Crystals of space group Pm-3m compared by maximum zone-centre phonon frequency without LO shift, elastic constant C12, shear modulus and longitudinal speed of sound

Using UPET and PET-OMat-S, I worked out the maximum zone-centre phonon frequency without LO shift, elastic constant C12, shear modulus and longitudinal speed of sound of 14 crystals of space group Pm-3m. The results are gathered in the table.

```
crystal   max. phonon at Γ, no LO shift (cm⁻¹)  C12 (GPa)  shear modulus (GPa)  longitudinal speed of sound (km/s)
ScRu3C                                     507        113               145.39                               6.938
ZrRu3C                                     510        136               162.91                               6.876
Co4N                                       626        126                99.12                               6.544
RhRu3N                                     357        158               145.75                               6.535
NiRu3Si8                                   364        137                50.69                               6.450
LiNi3C                                     616         83                64.14                               6.426
Mg3InC                                     486         39                35.74                               5.479
YSc3N                                      268         63                23.49                               5.090
MgIr3N                                     262        171                78.90                               4.771
Sr3PCl3                                    216         10                22.12                               4.610
ZnIr3N                                     285        181                62.86                               4.481
CdIr3N                                     212        187                64.46                               4.417
La4Se3S                                    201         19                25.53                               4.051
Cd4Te3S                                    129         29                23.06                               3.467
```

The highest shear modulus in the table belongs to ZrRu3C, at 162.91 GPa, and the lowest to Sr3PCl3, at 22.12 GPa. Crystals with a higher longitudinal speed of sound mostly turn out to have a higher shear modulus as well. The rule does not hold for NiRu3Si8 compared with MgIr3N. Its longitudinal speed of sound is higher (6.450 km/s versus 4.771 km/s), but its shear modulus is lower (50.69 GPa versus 78.90 GPa). With a longitudinal speed of sound of 6.535 km/s for RhRu3N and 6.450 km/s for NiRu3Si8, the two are nearly alike in that respect. Their shear moduli, 145.75 GPa and 50.69 GPa, are not. The 4 crystals that contain ruthenium average 126.19 GPa in shear modulus. The remaining ones average 49.94 GPa.